Maximum zone-centre phonon frequency without LO shift, elastic constant C13 and elastic constant C12 of crystals that contain tantalum

The table lists the maximum zone-centre phonon frequency without LO shift, elastic constant C13 and elastic constant C12 of 13 crystals that contain tantalum. We calculate all values with PET-OMAD-S in UPET 0.3.1.

\begin{tabular}{lrrr}
\hline
crystal & max. phonon at Γ, no LO shift (cm⁻¹) & C13 (GPa) & C12 (GPa) \\
\hline
TaNbCu6S8 (P-42m) & 427 & 16 & 16.15 \\
TaNbV2O10 (P4) & 976 & 45 & 43.51 \\
TaW4Si9Ge (I4mm) & 424 & 101 & 126.61 \\
Ta3MoSe6 (R3) & 282 & 105 & 82.62 \\
TiTaN2 (P-6) & 713 & 140 & 203.89 \\
Ta2Nb3P5 (R-3m) & 414 & 143 & 131.15 \\
TaCo2Ru (P4/mmm) & 249 & 173 & 233.17 \\
ZrTa3Nb4N8 (P3m1) & 659 & 183 & 190.20 \\
Ta2PC (P6\_3/mmc) & 638 & 194 & 129.59 \\
TaVWC2 (R3m) & 703 & 195 & 150.96 \\
Ta4VWC6 (P3m1) & 708 & 235 & 186.96 \\
TiTaNbN3 (P3m1) & 601 & 250 & 154.62 \\
ZrTa2N3 (P-3m1) & 593 & 255 & 183.76 \\
\hline
\end{tabular}

The maximum zone-centre phonon frequency without LO shift does not follow the elastic constant C13 in any clear way here. The maximum zone-centre phonon frequency without LO shift ranges from 249 cm⁻¹ for TaCo2Ru up to 976 cm⁻¹ for TaNbV2O10.